## Computed mean nearest-neighbour distance and surface energy of films that contain aluminium

Listed here are 15 films that contain aluminium with their mean nearest-neighbour distance and surface energy. These are calculated values, obtained with EAM in LAMMPS, not measurements.

<table>
<tr><th>crystal</th><th>crystal structure</th><th>film</th><th>mean nearest-neighbour distance (Å)</th><th>surface energy (J/m²)</th></tr>
<tr><td>AlAg(11-20)</td><td>R-3m</td><td>13.3 Å</td><td>2.80</td><td>1.125</td></tr>
<tr><td>Al6Ag(11-20)</td><td>R-3</td><td>7.5 Å</td><td>2.75</td><td>1.101</td></tr>
<tr><td>TiAl4Cu(010)</td><td>Amm2</td><td>7.9 Å</td><td>2.75</td><td>1.122</td></tr>
<tr><td>Al2CuAg2(001)</td><td>Immm</td><td>6.8 Å</td><td>2.69</td><td>1.246</td></tr>
<tr><td>Al4Cu(001)</td><td>Immm</td><td>14.0 Å</td><td>2.65</td><td>1.020</td></tr>
<tr><td>TiAl2CoPt2(010)</td><td>Amm2</td><td>5.8 Å</td><td>2.65</td><td>1.666</td></tr>
<tr><td>Al2Cu(010)</td><td>Cmcm</td><td>5.8 Å</td><td>2.63</td><td>1.335</td></tr>
<tr><td>Al3Ni(010)</td><td>C2/m</td><td>6.9 Å</td><td>2.58</td><td>1.372</td></tr>
<tr><td>AlCu(11-20)</td><td>WC type</td><td>8.3 Å</td><td>2.55</td><td>1.423</td></tr>
<tr><td>AlCoAg(11-20)</td><td>P3m1</td><td>5.6 Å</td><td>2.54</td><td>1.298</td></tr>
<tr><td>Al2Cu3(001)</td><td>C2/m</td><td>12.7 Å</td><td>2.51</td><td>1.556</td></tr>
<tr><td>AlCu3(001)</td><td>Pmmn</td><td>9.1 Å</td><td>2.51</td><td>1.349</td></tr>
<tr><td>Al5Ni2(100)</td><td>C2/m</td><td>4.4 Å</td><td>2.46</td><td>1.473</td></tr>
<tr><td>AlCo(110)</td><td>CsCl type</td><td>4.0 Å</td><td>2.44</td><td>3.046</td></tr>
<tr><td>Al3CoNi2(10-10)</td><td>P-3m1</td><td>3.5 Å</td><td>2.44</td><td>2.787</td></tr>
</table>

As a rule, crystals with a higher surface energy have a smaller mean nearest-neighbour distance, though the tendency is not strict. Compare TiAl2CoPt2(010) with AlCu3(001): the surface energy of TiAl2CoPt2(010) is higher (1.666 J/m² against 1.349 J/m²), while its mean nearest-neighbour distance is larger (2.65 Å against 2.51 Å). This runs against the tendency. The highest surface energy in the table belongs to AlCo(110) (3.046 J/m²). The lowest surface energy belongs to Al4Cu(001) (1.020 J/m²). For the 4 crystals that contain cobalt, the mean surface energy comes to 2.199 J/m². The remaining crystals give a mean of 1.284 J/m².